### Computed elastic constant C44, Young's modulus and mean nearest-neighbour distance for crystals that contain aluminium

Table 1 lists the elastic constant C44, Young's modulus and mean nearest-neighbour distance of 9 crystals that contain aluminium. I calculated all values with PBEsol in the unnamed code.

| crystal | structure | C44 (GPa) | Young's modulus (GPa) | mean nearest-neighbour distance (Å) |
|---|---|---|---|---|
| AlB5N6 | P3m1 | 185 | 620 | 1.57 |
| Ga3AlN4 | P3m1 | 94 | 276 | 1.92 |
| Y2Sc5AlN8 | P4/mmm | 148 | 350 | 2.19 |
| TaAlMoC | P-6m2 | 153 | 322 | 2.29 |
| Al2CuAgS4 | I-42m | 35 | 73 | 2.30 |
| Al3CuP2Se2 | P-4m2 | 46 | 93 | 2.37 |
| Al4GaAsP4 | R3m | 40 | 116 | 2.37 |
| Al2BiP | R3m | 26 | 75 | 2.47 |
| TiAlWMo | F-43m | 100 | 126 | 2.71 |

In this set, the elastic constant C44 is highest for AlB5N6 and lowest for Al2BiP, at 185 GPa and 26 GPa respectively. On the whole, the Young's modulus rises with the elastic constant C44: where the elastic constant C44 is higher, the Young's modulus is mostly higher too. The trend breaks down for TaAlMoC relative to Y2Sc5AlN8. Its elastic constant C44 is higher, at 153 GPa against 148 GPa, but its Young's modulus is lower, at 322 GPa against 350 GPa. Averaged over the 3 crystals that contain phosphorus, the elastic constant C44 is 37 GPa. For the other crystals the mean is 119 GPa.

The calculations do not indicate which of these crystals can be synthesized, and some of them are purely hypothetical.